## A comparison of Fermi velocity and density of states near the Fermi level across elemental crystals

This section turns to 7 elemental crystals, whose Fermi velocity and density of states near the Fermi level were computed with PBE as implemented in ABINIT 10.8.3 and are listed in the table that follows. Structural relaxation had been performed earlier with LDA, and the resulting crystal structures were used as they were.

```
crystal,structure,mean Fermi velocity (×10⁵ m/s),DOS within 0.2 eV of the Fermi level (states/eV per atom)
Ag,fcc,14.42,0.255
Au,fcc,13.45,0.282
Mo,bcc,8.18,0.608
Mo,fcc,5.67,1.196
Mo,hcp,5.20,1.309
Mo,P6/mmm,4.29,1.280
Ni,fcc,2.90,1.613
```

Broadly speaking, the density of states near the Fermi level falls as the Fermi velocity rises in this set, so that crystals with a higher Fermi velocity mostly show a lower density of states near the Fermi level. The comparison between Mo (hcp) and Mo (P6/mmm) does not fit this picture. The Fermi velocity of Mo (hcp) is 5.20 ×10⁵ m/s, higher than the 4.29 ×10⁵ m/s of Mo (P6/mmm), but the density of states near the Fermi level of Mo (hcp) is higher, at 1.309 states/eV per atom compared with 1.280 states/eV per atom. Of all the crystals listed, Ag shows the highest Fermi velocity (14.42 ×10⁵ m/s), while the lowest Fermi velocity belongs to Ni (2.90 ×10⁵ m/s). For the 4 crystals that contain molybdenum, the Fermi velocity averages 5.83 ×10⁵ m/s, whereas for the remaining crystals it averages 10.26 ×10⁵ m/s.